Calculations with PET-OMAD-S+D3(BJ) in UPET gave the surface energy and mean nearest-neighbour distance listed here for 8 films that contain arsenic.

| crystal | crystal structure | film | surface energy (J/m²) | mean nearest-neighbour distance (Å) |
|---|---|---|---|---|
| NaZnAs(100) | P4/nmm | 4.1 Å | 0.84 | 2.561 |
| GaInSbAs(11-20) | P3m1 | 10.7 Å | 0.73 | 2.521 |
| Ga2In3AsP4(010) | Imm2 | 6.1 Å | 1.01 | 2.439 |
| AlGa2As3(010) | Imm2 | 6.0 Å | 0.93 | 2.429 |
| GaAs(10-10) | wurtzite | 10.3 Å | 0.85 | 2.404 |
| GaAlAs2(11-20) | R3m | 4.0 Å | 0.87 | 2.404 |
| Al2AsP(11-20) | R3m | 7.9 Å | 1.14 | 2.354 |
| BAs(110) | zinc blende | 8.5 Å | 2.06 | 2.020 |

A higher surface energy is, as a rule, accompanied by a smaller mean nearest-neighbour distance. Ga2In3AsP4(010) and GaAs(10-10) go against this tendency. The surface energy of Ga2In3AsP4(010) is higher (1.01 J/m² against 0.85 J/m²), yet its mean nearest-neighbour distance is larger: 2.439 Å against 2.404 Å. NaZnAs(100) has the largest mean nearest-neighbour distance, 2.561 Å, while BAs(110) has the smallest, 2.020 Å.